Below are 7 point defects in crystals that contain nitrogen. The columns give their outward shift of the neighbours, defect formation energy and maximum atomic spin moment. These values come from PBE+D3(BJ) calculations in VASP.

```
crystal      crystal structure                                                                              defect  mean outward shift of neighbours (Å)  defect formation energy (eV)  max. spin moment of an atom (μB)
Zn2NCl                    P3m1  Zn vacancy (3-fold site), +2% biaxial strain in the (0001) plane, cell of 35 atoms                                 0.332                         3.489                               0.3
HfNCl                     Pmmn                                                        Cl vacancy, cell of 23 atoms                                 0.022                         4.532                               0.2
AlBPN                    P-6m2                                                   B-on-P antisite, cell of 48 atoms                                −0.131                         2.232                               0.0
GaBPN                    P-6m2                                                         P vacancy, cell of 35 atoms                                −0.044                         6.351                               0.1
AlBN2                       Cm                                           B vacancy (site 1 of 3), cell of 35 atoms                                 0.286                         6.998                               0.5
Hf2BrN2Cl                  R3m                                          Hf vacancy (site 2 of 2), cell of 23 atoms                                 0.145                        12.020                               0.3
Al2GaB3P3N3              P-62m                                                         P vacancy, cell of 35 atoms                                −0.106                         6.152                               0.1
```

The Zn vacancy in Zn2NCl has the largest outward shift of the neighbours in the table, at 0.332 Å. The B-on-P antisite in AlBPN has the smallest, at −0.131 Å. Crystals with a larger maximum atomic spin moment mostly have a larger outward shift of the neighbours as well. This is a tendency, not a strict rule. The B vacancy in AlBN2 and the Zn vacancy in Zn2NCl go against this tendency. The B vacancy in AlBN2 has the larger maximum atomic spin moment, 0.5 μB against 0.3 μB. Yet its outward shift of the neighbours is smaller, 0.286 Å against 0.332 Å. The 3 crystals that contain phosphorus have a mean outward shift of the neighbours of −0.094 Å. The remaining crystals average 0.196 Å.